Each of the 10 point defects in crystals that contain indium below is given with its maximum gap near the Fermi level and maximum atomic spin moment. These were calculated with LDA in SIESTA. The crystal structures used here were relaxed beforehand with PBE.

```
crystal,crystal structure,defect,max. gap near the Fermi level (eV),max. spin moment of an atom (μB)
AlInSbP,Pmm2,"Sb vacancy, cell of 31 atoms",0.2,0.21
AlGaIn2O6,P-6m2,"P-doped, cell of 30 atoms",0.4,0.49
GaIn3O6,R3,"In vacancy (site 3 of 3), cell of 39 atoms",0.8,0.50
AlInS3,R-3,"In vacancy, cell of 29 atoms",0.8,0.48
LiInSnO4,Pmc2_1,"Li vacancy, cell of 27 atoms",1.5,0.48
ScGaIn2O6,R3,"Sr-doped, cell of 40 atoms",1.8,0.10
Al3InO6,R3,16.7% N,2.3,0.63
Al3InN4,P-43m,"Cd-doped, cell of 32 atoms",2.3,0.13
Al2GaInO6,Cm,"Al vacancy (6-fold site), cell of 29 atoms",2.4,0.64
ScAl2InO6,R3,"Al vacancy (site 2 of 2), cell of 39 atoms",3.2,0.38
```

Of these crystals, the Al vacancy in Al2GaInO6 has the largest maximum atomic spin moment, at 0.64 μB. Sr-doped ScGaIn2O6 has the smallest maximum atomic spin moment, at 0.10 μB. The maximum gap near the Fermi level and the maximum atomic spin moment show no clear relation here.